Minimum direct gap, mean nearest-neighbour distance and effective electron mass of crystals of space group R-3m

Listed are 8 crystals of space group R-3m with their minimum direct gap, mean nearest-neighbour distance and effective electron mass, all computed at the WC level in SIESTA 5.4.2.

| crystal | minimum direct gap (eV) | mean nearest-neighbour distance (Å) | electron mass (mₑ) |
|---|---|---|---|
| GaAgO2 | 1.7 | 2.03 | 0.307 |
| Zn2Al3GaO8 | 3.6 | 1.94 | 0.312 |
| KBiO2 | 1.6 | 2.52 | 0.326 |
| MgHgO2 | 2.2 | 2.02 | 0.420 |
| Na7AgO4 | 1.1 | 2.12 | 0.445 |
| Zr3Sn3N8 | 1.7 | 2.12 | 0.507 |
| NaCoO2 | 0.8 | 2.03 | 1.086 |
| Sr3V2O8 | 3.7 | 1.89 | 1.971 |

As a rule, the minimum direct gap is smaller where the mean nearest-neighbour distance is larger. The tendency fails for KBiO2 compared with NaCoO2: mean nearest-neighbour distance 2.52 Å against 2.03 Å, yet minimum direct gap 1.6 eV against 0.8 eV, so its minimum direct gap is larger despite its larger mean nearest-neighbour distance.